Using GPAW and PBE+D3(BJ), I worked out the band gaps of 11 crystals that contain oxygen. The results are gathered in the table. Unlike the other values, the mean atomic mass comes straight from the chemical formula. With PBE+D3(BJ), calculated band gaps usually come out smaller than the measured values.

| crystal | structure | mean atomic mass (u) | band gap (eV) |
|---|---|---|---|
| ZnBeO2 | P3m1 | 26.6 | 2.181 |
| YAgH4O4 | P2/m | 26.5 | 1.630 |
| TaNbO4 | P-3m1 | 56.3 | 0.000 |
| CdSn5O6 | Pmm2 | 66.8 | 0.000 |
| CO2 | P4_32_12 | 14.7 | 6.622 |
| Ba2H3NO6 | P-62m | 32.3 | 2.823 |
| ZrTaGe2O8 | Pmm2 | 45.5 | 0.000 |
| In2CdGeO6 | P-6m2 | 51.1 | 0.000 |
| MgCd2Sn3O6 | P4mm | 58.4 | 0.430 |
| TiAlO3 | P3m1 | 24.6 | 0.000 |
| ScAlO3 | P3m1 | 24.0 | 3.573 |

The band gap and the mean atomic mass largely move against each other: the larger the one, the lower the other, as a rule. The tendency does not hold for Ba2H3NO6 compared with TiAlO3. Although the band gap of Ba2H3NO6 is larger (2.823 eV against 0.000 eV), its mean atomic mass, 32.3 u, is higher than the 24.6 u of TiAlO3. If I separate the 3 crystals that contain cadmium from the others, their mean band gap comes to 0.143 eV, compared with 2.104 eV.